Minimum direct gap, volume per atom and formation energy, computed for crystals that contain titanium

This table covers 15 crystals that contain titanium. Their minimum direct gap, volume per atom and formation energy were calculated with RPBE using SIESTA.

```
crystal,minimum direct gap (eV),volume per atom (Å³),formation energy (eV/atom)
Sr2ZrTiO6 (P4/mmm),2.1,13.7,-3.222
TiSi3C4 (R3m),1.6,11.4,-0.162
Sr2TiSnO6 (P4/mmm),2.2,13.5,-2.623
SrTi2PbO6 (P4/mmm),1.9,12.7,-2.670
Ba3ZrTi2O9 (Cmmm),2.1,14.1,-3.120
TiO2 (P6_222),3.4,20.3,-2.996
Ba2TiSnO6 (Fm-3m),2.3,14.3,-2.525
CaTi2PbO6 (P4/mmm),2.0,12.4,-2.634
RbLaTi2O6 (P4/mmm),1.9,12.7,-3.022
Ba2ZrTiO6 (Amm2),2.3,14.5,-3.153
ZrTiPb2O6 (P4mm),2.8,15.0,-2.418
Hf3TiO8 (Cmmm),1.6,10.8,-3.116
TiWO5 (Pmn2_1),2.1,14.0,-2.370
ZrTiO4 (Pmc2_1),2.9,19.3,-3.097
TiSi2O6 (C222),4.1,16.2,-2.638
```

The minimum direct gap and the volume per atom mostly rise together in this table. Sr2TiSnO6 runs against this tendency: its minimum direct gap of 2.2 eV is larger than that of Ba3ZrTi2O9 (2.1 eV), yet its volume per atom, 13.5 Å³, is smaller than the 14.1 Å³ of Ba3ZrTi2O9. Between Hf3TiO8, at 10.8 Å³, and TiO2, at 20.3 Å³, lie all other volumes per atom of the table.